## Density of states near the Fermi level, energy above the bulk and work function across sheets that contain bromine

Each row is one of 6 sheets that contain bromine, with its density of states near the Fermi level, energy above the bulk and work function as calculated with rev-vdW-DF2 in VASP.

| crystal | DOS within 0.2 eV of the Fermi level (states/eV per atom) | energy above the bulk (J/m²) | work function (eV) |
|---|---|---|---|
| FeBr2 | 0.9 | 0.250 | 5.4 |
| VFeBr6 | 1.5 | 0.254 | 6.0 |
| CuBr2 | 0.7 | 0.264 | 6.2 |
| CoSBr | 0.3 | 0.295 | 5.9 |
| NiSBr | 0.6 | 0.314 | 5.6 |
| PdBr2 | 1.8 | 0.356 | 5.7 |

As for work function and density of states near the Fermi level, I can't see a clear link between them in these numbers. Of all the crystals here, CuBr2 gives the largest work function, 6.2 eV, and FeBr2 the smallest work function, 5.4 eV.